Calculated volume per atom and effective electron mass of crystals that contain chlorine

In the table below, 8 crystals that contain chlorine are listed together with their volume per atom and effective electron mass, which were calculated with PBE using GPAW 26.7.0. The mean atomic mass is determined by the formula alone and does not come from the calculations.

| crystal | structure | volume per atom (Å³) | mean atomic mass (u) | electron mass (mₑ) |
|---|---|---|---|---|
| Na2Li4CdCl8 | I4/mmm | 21.0 | 31.3 | 0.508 |
| CsK3Cl4 | Pm-3m | 35.8 | 49.0 | 0.459 |
| Na3Li2Cl5 | C2/m | 20.6 | 26.0 | 0.427 |
| CsSrICl2 | P4mm | 43.6 | 83.7 | 0.393 |
| Pb2SbCl | P3m1 | 37.5 | 142.9 | 0.348 |
| NaCuCl2 | P3m1 | 24.4 | 39.4 | 0.336 |
| CaMgNCl | I-4m2 | 17.6 | 28.5 | 0.225 |
| Cu2BrCl | P3m1 | 21.9 | 60.6 | 0.175 |

The smallest effective electron mass is obtained for Cu2BrCl, with 0.175 mₑ, and the largest for Na2Li4CdCl8, with 0.508 mₑ. No consistent connection is found between the effective electron mass and the mean atomic mass of the crystals listed. The mean effective electron mass is 0.424 mₑ among the 3 crystals that contain sodium and 0.320 mₑ among those that do not.